Data on crystals that contain niobium: effective electron mass and band gap

The effective electron mass and band gap of the 6 crystals that contain niobium in the following table are calculated values, obtained with WC as implemented in Quantum ESPRESSO. Before these calculations, all structures were relaxed with PBEsol.

```
crystal    structure  electron mass (mₑ)  band gap (eV)
LuNbO4          P2_1                1.76           2.75
Li2NbAsO6         R3                1.10           2.93
Sr2ScNbO6       Pmm2                0.96           1.42
Ba2ScNbO6       Pmm2                0.81           1.12
Ta3NbO10        Amm2                0.86           2.74
NaNbO3          Amm2                0.47           2.06
```

Among the entries, LuNbO4 has the largest effective electron mass at 1.76 mₑ, while NaNbO3 has the smallest, at 0.47 mₑ. There is a general tendency for the band gap to be larger in crystals whose effective electron mass is larger. LuNbO4 and Li2NbAsO6 go against this: LuNbO4 has the larger effective electron mass of the two (1.76 mₑ against 1.10 mₑ), yet its band gap is smaller (2.75 eV against 2.93 eV).